The following table gives calculated values for 10 films with (10-10) faces: the electron affinity, minimum direct gap and ionisation energy, obtained with PBE in GPAW. The geometry of each crystal was taken from a previous relaxation with PBEsol.

```
crystal	crystal structure	film	electron affinity (eV)	minimum direct gap (eV)	ionisation energy (eV)
Li3N(10-10)	P6/mmm	12.5 Å	1.9	1.117	2.75
AlGa2N3(10-10)	–	8 Å, Al at the surface	3.6	1.959	5.44
ZnSe(10-10)	wurtzite	6.9 Å	3.7	1.964	5.67
GaP(10-10)	wurtzite	10.0 Å	3.8	1.531	5.25
GaSb(10-10)	–	11 Å, Sb at the surface	4.0	0.681	4.46
Cd3TeSe2(10-10)	–	11 Å, Te at the surface	4.2	0.839	5.03
Al3In3SbAs3P2(10-10)	P31m	6.2 Å	4.3	1.206	5.17
Mg2ZnO3(10-10)	P-3m1	5.2 Å	4.4	1.297	5.66
Cd3Se2S(10-10)	–	11 Å, S at the surface	4.6	1.340	5.90
WTeO6(10-10)	R-3	5.9 Å	6.5	1.820	8.34
```

No crystal in the table has a minimum direct gap above that of ZnSe(10-10), which is 1.964 eV, and none has one below that of GaSb(10-10), which is 0.681 eV. On the whole, the minimum direct gap and the ionisation energy rise together: where the minimum direct gap is larger, the ionisation energy is mostly higher too.

Compare AlGa2N3(10-10) with Cd3Se2S(10-10): the minimum direct gap is larger for AlGa2N3(10-10) (1.959 eV) than for Cd3Se2S(10-10) (1.340 eV), while the ionisation energy of AlGa2N3(10-10) (5.44 eV) is lower than that of Cd3Se2S(10-10) (5.90 eV). This is an exception to the tendency. ZnSe(10-10) and WTeO6(10-10) also go against the tendency. The minimum direct gap of ZnSe(10-10) is larger, 1.964 eV compared with 1.820 eV, but its ionisation energy is lower, with 5.67 eV against 8.34 eV for WTeO6(10-10).